**Films with (11-20) faces: calculated electron affinity, ionisation energy and band gap**

The following table gives calculated values of electron affinity, ionisation energy and band gap for 9 films with (11-20) faces. The calculations were carried out in CP2K 2026.2 at the LDA level. The crystal structures were taken from an earlier relaxation with PBE.

| crystal | crystal structure | film | electron affinity (eV) | ionisation energy (eV) | band gap (eV) |
|---|---|---|---|---|---|
| YSc2AlN4(11-20) | R3m | 6.4 Å | 2.6 | 3.8 | 1.2 |
| K4ZnP2(11-20) | R-3m | 8.5 Å | 2.8 | 3.0 | 0.2 |
| K2Pb2SbP(11-20) | P3m1 | 4.4 Å | 3.0 | 3.8 | 0.8 |
| ScAlO3(11-20) | R3c | 5.1 Å | 3.1 | 6.8 | 3.7 |
| Ge(11-20) | R-3 | 7.5 Å, H-capped | 3.4 | 4.3 | 1.0 |
| ScZnInO4(11-20) | R3m | 3.4 Å | 4.2 | 6.4 | 2.2 |
| GaAlP2(11-20) | P3m1 | 9.7 Å | 4.2 | 5.8 | 1.6 |
| ZnHg4S5(11-20) | R3m | 4.2 Å | 4.5 | 5.9 | 1.4 |
| AlInO3(11-20) | R3c | 10.4 Å | 5.4 | 7.0 | 1.6 |

The electron affinity of AlInO3(11-20), 5.4 eV, is the largest in the set, whereas that of YSc2AlN4(11-20), 2.6 eV, is the smallest. Crystals with a higher ionisation energy tend to have a larger electron affinity as well, although the trend is not strict. Not all crystals follow the trend, as ScAlO3(11-20) and GaAlP2(11-20) show. The ionisation energy is higher for ScAlO3(11-20) (6.8 eV versus 5.8 eV), but the electron affinity of ScAlO3(11-20), 3.1 eV, is smaller than that of GaAlP2(11-20), 4.2 eV. The mean electron affinity amounts to 4.2 eV among the 3 crystals that contain oxygen and to 3.4 eV among the remaining ones.